## On the gap between filled and empty levels and maximum atomic spin moment of point defects in crystals that contain selenium

For 10 point defects in crystals that contain selenium I calculated the gap between filled and empty levels and maximum atomic spin moment with SCAN, using VASP, and the following table sets out the results. Before these calculations, the structures had been relaxed with another method, namely PBEsol.

<table>
<tr><th>crystal</th><th>crystal structure</th><th>defect</th><th>gap between filled and empty levels (eV)</th><th>max. spin moment of an atom (μB)</th></tr>
<tr><td>Be3CdSe3S</td><td>R3m</td><td>Cd vacancy, cell of 31 atoms</td><td>0.000</td><td>0.3</td></tr>
<tr><td>MgZnSe2</td><td>P3m1</td><td>Zn vacancy (site 1 of 3), cell of 35 atoms</td><td>0.000</td><td>0.3</td></tr>
<tr><td>VSeO4</td><td>P2_1/c</td><td>6.25% Cl</td><td>0.000</td><td>1.4</td></tr>
<tr><td>MgZnCd2Se4</td><td>Cm</td><td>Bi-doped, cell of 32 atoms</td><td>0.000</td><td>0.3</td></tr>
<tr><td>Mg3TeSeS</td><td>P3m1</td><td>Sb-doped, cell of 24 atoms</td><td>0.024</td><td>0.3</td></tr>
<tr><td>As2Se3</td><td>–</td><td>16.7% I, sheet</td><td>0.121</td><td>0.3</td></tr>
<tr><td>LiInSe2</td><td>I-42d</td><td>Se-on-Li antisite, cell of 32 atoms</td><td>0.217</td><td>0.4</td></tr>
<tr><td>Ga4Se3S</td><td>–</td><td>Cd-doped, sheet, cell of 32 atoms</td><td>0.307</td><td>0.1</td></tr>
<tr><td>RbAuSe</td><td>Cmcm</td><td>Au-on-Se antisite, +1.6% biaxial strain in the (100) plane, cell of 24 atoms</td><td>0.330</td><td>0.2</td></tr>
<tr><td>Li2H2SeO5</td><td>P2_1</td><td>10% N</td><td>1.755</td><td>0.6</td></tr>
</table>

Here gap between filled and empty levels and maximum atomic spin moment do not follow each other in any obvious way. At one end of the range in maximum atomic spin moment stands VSeO4 with 6.25% Cl with 1.4 μB, at the other Cd-doped Ga4Se3S with 0.1 μB.